The table below holds the density, formation energy, lattice parameter a and band gap for 8 crystals of space group I4/mmm that contain zinc. All values are computed with r2SCAN in GPAW 26.7.0.

| crystal | density (g/cm³) | formation energy (eV/atom) | a (Å) | band gap (eV) |
|---|---|---|---|---|
| ZrZn3 | 7.33 | -0.246 | 4.1646 | 0.000 |
| SrZn2Ge2 | 5.96 | -0.415 | 4.3873 | 0.000 |
| ZnPb2TeSe2 | 7.69 | -0.489 | 4.2891 | 0.000 |
| Ca2ZnAs2 | 3.49 | -1.000 | 4.2656 | 0.540 |
| Sr2ZnAs2 | 4.05 | -1.047 | 4.5143 | 0.725 |
| Ca2ZnN2 | 3.59 | -0.850 | 3.5765 | 1.019 |
| Sr2ZnN2 | 4.69 | -0.712 | 3.8564 | 1.127 |
| Ca2ZnH6 | 2.79 | -0.411 | 3.7147 | 1.216 |

I find the highest density for ZnPb2TeSe2 (7.69 g/cm³) and the lowest density for Ca2ZnH6 (2.79 g/cm³). Crystals with a higher density mostly have a smaller band gap. Against this tendency, the band gap of Sr2ZnN2 (1.127 eV) is larger than that of Ca2ZnAs2 (0.540 eV), although Sr2ZnN2 has a higher density (4.69 g/cm³ against 3.49 g/cm³).